# Data for films that contain platinum: calculated density of states near the Fermi level and work function

We calculated the density of states near the Fermi level and work function of 15 films that contain platinum with PBEsol. The calculations were run in Quantum ESPRESSO, and the results are collected in the table below.

```
crystal          crystal structure                     film  DOS within 0.2 eV of the Fermi level (states/eV per atom)  work function (eV)
PdPt3Mo2(110)                 Pmm2                    6.7 Å                                                       0.82                5.20
AuPt(11-20)                WC type                    7.0 Å                                                       0.75                5.19
CoPtSiGe(001)                 P2_1                   16.5 Å                                                       0.39                5.15
Ni6Pt(100)                    C2/m                   15.0 Å                                                       1.65                4.81
PtTeSe(11-20)                 P3m1                    5.9 Å                                                       0.34                5.09
Ti2Co3Pt3(111)                   –   8 Å, Pt at the surface                                                       0.85                5.40
NiPtSiGe(100)               Pmn2_1                    5.2 Å                                                       0.45                4.63
VPtSi(10-10)              P6_3/mmc                    3.6 Å                                                       1.09                4.95
FePt(11-20)                   R-3m                    8.1 Å                                                       0.89                4.86
PtGe(010)                     Pnma                    9.2 Å                                                       0.45                4.94
PtRuRe2Si2(100)             Pmn2_1                    5.9 Å                                                       0.65                5.09
NiPtGe2(100)                Pmn2_1                    7.2 Å                                                       0.47                4.77
Pt2SiGe(010)                P2_1/m                    3.7 Å                                                       0.59                4.94
Ta3V13Pt2(101)                   –  11 Å, Ta at the surface                                                       1.00                3.88
YPt(010)                      Pnma                    9.0 Å                                                       0.60                3.64
```

Among these crystals the work function is largest for Ti2Co3Pt3(111) and smallest for YPt(010), with values of 5.40 eV and 3.64 eV. Sorting the table by the work function leaves the density of states near the Fermi level without any clear pattern. The work function hardly differs between Ni6Pt(100) and NiPtGe2(100), at 4.81 eV and 4.77 eV. Their densities of states near the Fermi level, 1.65 states/eV per atom and 0.47 states/eV per atom, differ clearly.